Using VASP at the PBE level, we obtained the volume per atom and density of 6 crystals of two elements, as listed below. The column of mean atomic masses follows from the composition alone and required no calculation.

| crystal | volume per atom (Å³) | density (g/cm³) | mean atomic mass (u) |
|---|---|---|---|
| Cu3O (P4/mmm) | 11.1 | 7.7 | 51.7 |
| BAs (P4_2/mnm) | 14.8 | 4.8 | 42.9 |
| SrB (R-3m) | 21.7 | 3.8 | 49.2 |
| RbAl3 (Cu3Au type) | 25.9 | 2.7 | 41.6 |
| Cs3In (I4/mmm) | 64.6 | 3.3 | 128.4 |
| Cs3Pr (Im-3m) | 75.4 | 3.0 | 134.9 |

Across the table, volume per atom and density broadly move in opposite directions. One departure from this trend involves Cs3In and RbAl3: although the volume per atom of Cs3In is larger (64.6 Å³ versus 25.9 Å³), its density, 3.3 g/cm³, is higher than that of RbAl3, 2.7 g/cm³.

Although Cs3In has the larger volume per atom, it is the denser of the two because its atoms are heavier on average (128.4 u against 41.6 u for RbAl3). Density is the mean atomic mass divided by the volume per atom, so the higher mean mass outweighs the larger volume. Cu3O shows the highest density in the set, 7.7 g/cm³, and RbAl3 the lowest, 2.7 g/cm³.